For 15 crystals that contain bromine we tabulate the formation energy and mean nearest-neighbour distance. These are computed results, obtained with rev-vdW-DF2 using VASP 6.6.1. Unlike the other columns, the mean atomic mass is fixed by the formula and was not computed.

| crystal | formation energy (eV/atom) | mean atomic mass (u) | mean nearest-neighbour distance (Å) |
|---|---|---|---|
| PbBr2 (CdI2 type) | -1.1375 | 122.34 | 3.0581 |
| AlInPBr (P4mm) | -0.2712 | 63.17 | 2.7356 |
| LiSn2SbBr8 (P4mm) | -0.8717 | 83.78 | 2.7241 |
| YbGePBr (R3m) | -1.1625 | 89.14 | 2.6979 |
| NiIBr (R3m) | -0.4960 | 88.50 | 2.6176 |
| SrSnBr2O2 (P4mm) | -1.8135 | 66.36 | 2.5334 |
| CdSnBr2O2 (P4mm) | -1.0852 | 70.49 | 2.4678 |
| CrSBr (Pmmn) | -0.9013 | 54.65 | 2.4221 |
| Ru2Br3Cl3 (Amm2) | -0.6229 | 68.53 | 2.4164 |
| RhSBr (Pmmn) | -0.6237 | 71.62 | 2.4066 |
| Cu2SeBr2 (Pmmm) | -0.2581 | 73.17 | 2.3705 |
| Cu2SBr2 (Pmmm) | -0.3063 | 63.79 | 2.3060 |
| BeBr2 (Ibam) | -1.2543 | 56.27 | 2.1983 |
| TiMnBr2O2 (Pmm2) | -1.9690 | 49.10 | 2.1754 |
| BrN2O (R-3m) | 1.5479 | 30.98 | 1.9695 |

Knowing the formation energy of a crystal here tells us little about its mean nearest-neighbour distance. Of the crystals listed, BrN2O has the highest formation energy (1.5479 eV/atom) and TiMnBr2O2 the lowest (-1.9690 eV/atom).